## Table of elastic constant C44 and density of states near the Fermi level for crystals of space group P4/mmm that contain germanium

The table lists the elastic constant C44 and density of states near the Fermi level of 8 crystals of space group P4/mmm that contain germanium, calculated with PBEsol in the unnamed code.

```
crystal   C44 (GPa)  DOS within 0.2 eV of the Fermi level (states/eV per atom)
TiVGe2          5.8                                                      0.844
HfVGe2         11.7                                                      0.826
ZrVGe2         16.6                                                      0.812
HfNbGe2        24.3                                                      0.600
ZrGeN2         46.0                                                      0.393
NbMoGe4       163.7                                                      0.319
ZrHfSiGe       22.0                                                      0.244
CdGeSe2        24.9                                                      0.127
```

As the elastic constant C44 increases, the density of states near the Fermi level tends to decrease. One departure from the trend concerns ZrGeN2 and ZrHfSiGe. The elastic constant C44 is 46.0 GPa for ZrGeN2 and 22.0 GPa for ZrHfSiGe, while the density of states near the Fermi level is 0.393 states/eV per atom and 0.244 states/eV per atom respectively, so the density of states near the Fermi level of ZrGeN2 is higher. The elastic constant C44 follows no steady trend down the group in the series TiVGe2 5.8 GPa, ZrVGe2 16.6 GPa, HfVGe2 11.7 GPa.